### Calculated ionisation energy and electron affinity of films that contain bismuth

The table below lists 8 films that contain bismuth with their ionisation energy and electron affinity, all calculated with WC in SIESTA 5.4.2.

```
crystal          crystal structure                    film  ionisation energy (eV)  electron affinity (eV)
CsBiF6(11-20)                    –   8 Å, F at the surface                     9.3                     6.7
CsBiClF5(11-20)                  –  8 Å, Cl at the surface                     8.1                     6.3
CsBiBrF5(11-20)                  –  8 Å, Br at the surface                     7.4                     6.1
Cd2Ag3BiO6(010)               C2/m                   5.1 Å                     5.2                     5.1
CsBiHF5(11-20)                   –   8 Å, H at the surface                     8.0                     4.8
LuScBiSb(11-20)                R3m                   4.3 Å                     4.2                     3.8
InBi(110)              zinc blende                   9.7 Å                     4.0                     3.8
GaBi(110)              zinc blende                   4.6 Å                     4.3                     3.6
```

There is a tendency for the electron affinity to be larger where the ionisation energy is higher. GaBi(110) has a higher ionisation energy than InBi(110) (4.3 eV vs. 4.0 eV), yet the electron affinity of GaBi(110) is smaller: 3.6 eV vs. 3.8 eV. Split the table into the 4 crystals that contain fluorine and the others: the mean electron affinity is 6.0 eV for the first group and 4.1 eV for the second.